For 11 films with (11-20) faces, minimum direct gap and ionisation energy were calculated with HSE06@PBE, using GPAW. The results are collected below. All structures were taken from an earlier relaxation with PBEsol.

```
crystal	crystal structure	film	minimum direct gap (eV)	ionisation energy (eV)
AlGaInN3(11-20)	P3m1	4.9 Å	1.9	6.0
KNaF2(11-20)	R-3m	3.5 Å	7.0	7.9
AlAgO2(11-20)	R-3m	7.2 Å	2.8	6.1
Na3YCl6(11-20)	R-3	7.0 Å	6.1	8.2
MgZnO2(11-20)	R-3m	6.0 Å	2.8	6.2
Cs2NaBr3(11-20)	P-3m1	7.1 Å	4.8	6.2
Al2GaAs3(11-20)	P3m1	6.0 Å	1.1	5.6
GaAlP2(11-20)	R3m	7.7 Å	2.4	6.0
SrMoSnO6(11-20)	P312	8.0 Å	3.4	8.4
Si3Sn(11-20)	R3m	4.0 Å, H-capped	2.7	5.4
GaAs(11-20)	wurtzite	8.0 Å	2.2	5.5
```

KNaF2(11-20) has the largest minimum direct gap in the table (7.0 eV), and Al2GaAs3(11-20) has the smallest minimum direct gap (1.1 eV). In general, the minimum direct gap increases with the ionisation energy, though not in every case. AlGaInN3(11-20) and Si3Sn(11-20) go against this. AlGaInN3(11-20) has the higher ionisation energy (6.0 eV against 5.4 eV), yet its minimum direct gap, 1.9 eV, is smaller than that of Si3Sn(11-20), 2.7 eV. The mean minimum direct gap is 6.0 eV among the 3 crystals that contain sodium and 2.4 eV among the others.